**Table of band gap and volume per atom for crystals that contain sodium**

Calculations with PBEsol in VASP supplied the band gap and volume per atom shown below for 15 crystals that contain sodium. The mean atomic mass is not a calculated result but follows directly from the formula.

| crystal | band gap (eV) | volume per atom (Å³) | mean atomic mass (u) |
|---|---|---|---|
| NaC12 (P6/mmm) | 0.0 | 9.6 | 12.9 |
| NaF (CsCl type) | 5.8 | 11.1 | 21.0 |
| NaH (zinc blende) | 3.4 | 17.0 | 12.0 |
| Na3HSe (Pm-3m) | 2.8 | 18.2 | 29.8 |
| NaVS3 (cubic perovskite) | 0.0 | 19.0 | 34.0 |
| NaCl3 (Pm-3n) | 0.0 | 19.7 | 32.3 |
| Na3TeH (Pm-3m) | 2.7 | 20.9 | 39.5 |
| NaHI (P4/nmm) | 0.0 | 20.9 | 50.3 |
| Na2S (antifluorite) | 2.4 | 22.9 | 26.0 |
| NaCl (P6_3/mmc) | 4.7 | 26.9 | 29.2 |
| NaScTe2 (P4/nmm) | 0.0 | 28.0 | 80.8 |
| NaY (CsCl type) | 0.0 | 31.0 | 55.9 |
| NaI (NiAs type) | 3.5 | 33.0 | 74.9 |
| Na2I (antifluorite) | 0.0 | 39.8 | 57.6 |
| NaI (P6_3/mmc) | 3.5 | 40.4 | 74.9 |

In this table the largest volume per atom belongs to NaI (P6_3/mmc) (40.4 Å³) and the smallest to NaC12 (9.6 Å³). There is a general tendency for the volume per atom to be larger in crystals with a higher mean atomic mass. Compared with Na2S, NaVS3 has the higher mean atomic mass (34.0 u against 26.0 u) and yet the smaller volume per atom (19.0 Å³ against 22.9 Å³).